For this report, the minimum direct gap and volume per atom of 18 crystals that contain lead were calculated with rVV10 using the unnamed plane-wave code, and the results are collected in the following table.

| crystal | structure | minimum direct gap (eV) | volume per atom (Å³) |
|---|---|---|---|
| MgCdPb2O4 | I4mm | 0.233 | 18.3 |
| Pb2SO | P-4m2 | 0.439 | 23.6 |
| ScPbSbBr2 | P-6m2 | 0.545 | 42.8 |
| SnPbO2 | I-4m2 | 0.573 | 19.7 |
| PbSe | Cmcm | 0.716 | 29.9 |
| HgPbS2 | P3m1 | 0.742 | 31.2 |
| YPbPI2 | P-6m2 | 0.774 | 42.4 |
| LuPbAsI2 | P-6m2 | 0.811 | 43.6 |
| Pb3TeO6 | Cmcm | 0.875 | 20.8 |
| ZnPbSe2 | P6_3mc | 0.893 | 28.3 |
| CdPbTe2 | P6_3mc | 0.949 | 37.5 |
| ScPbPBr2 | P-6m2 | 0.956 | 36.0 |
| ZnPbS2 | P3m1 | 1.462 | 26.8 |
| TaPb2BiO6 | Pmm2 | 1.527 | 17.3 |
| SnPbO2 | Cmc2_1 | 1.643 | 18.8 |
| PbBr2 | CdI2 type | 2.201 | 35.4 |
| PbTiO3 | P4mm | 2.785 | 13.6 |
| PbCl2 | P6_3mc | 3.541 | 28.9 |

For these crystals, the volume per atom and the minimum direct gap vary without any clear connection to each other. This type of calculation does not reveal whether each of these crystals can be made, and some of them have only been proposed on paper.